## Crystals that contain zirconium: calculated band gaps

For 8 crystals that contain zirconium, the table gives the band gaps as we calculate them with PBEsol, using Quantum ESPRESSO. The formula alone gives the mean atomic mass, so this column is not a calculated result.

| crystal | structure | band gap (eV) | mean atomic mass (u) |
|---|---|---|---|
| Zr4CN2 | I-4m2 | 0.0 | 57.8 |
| ZrTi3N4 | I4/mmm | 0.0 | 36.4 |
| ZrTiN2 | R-3m | 0.0 | 41.8 |
| ZrTi2GeO8 | Cmmm | 1.9 | 32.3 |
| Ba3ZrTi2O9 | Pmm2 | 2.2 | 49.5 |
| BaSr2Zr2Nb2O12 | R3m | 2.2 | 45.9 |
| Ca2ZrHfO6 | I4/m | 3.9 | 44.6 |
| Li8ZrO6 | R-3 | 5.0 | 16.2 |

Averaged over the 5 crystals that contain oxygen, the band gap is 3.0 eV, against 0.0 eV for the remaining crystals. Sorting by mean atomic mass leaves the band gap without a clear pattern.

Band gaps from PBEsol are usually smaller than measured ones.